The data set covers 8 films with (001) faces. Their mean nearest-neighbour distance and net spin moment per atom are computed values, from PBEsol calculations run in VASP.

\begin{tabular}{lrrrr}
\hline
crystal & crystal structure & film & mean nearest-neighbour distance (Å) & net moment per atom (μB) \\
\hline
Co(001) & Fd-3m & 4.3 Å & 2.2494 & 1.77 \\
Fe3RuSi4(001) & – & 9 Å, Ru at the surface & 2.2915 & 0.13 \\
Fe(001) & bcc & 12.5 Å & 2.4034 & 2.32 \\
AlCoRu(001) & Cmcm & 8.5 Å & 2.4110 & 0.69 \\
MnS(001) & rock salt & 12.4 Å & 2.4369 & 2.08 \\
CoRh(001) & C2/m & 4.3 Å & 2.4785 & 1.41 \\
TiWMoSi6(001) & – & 10 Å, Ti at the surface & 2.5738 & 0.05 \\
EuS(001) & rock salt & 5.7 Å & 2.8214 & 3.49 \\
\hline
\end{tabular}

The largest net spin moment per atom in the table belongs to EuS(001) (3.49 μB), and the smallest to TiWMoSi6(001) (0.05 μB). Across these entries, net spin moment per atom does not follow mean nearest-neighbour distance in any obvious way. Fe(001) (2.4034 Å) and AlCoRu(001) (2.4110 Å) are almost matched in mean nearest-neighbour distance, yet their net spin moment per atom differs noticeably, at 2.32 μB and 0.69 μB respectively.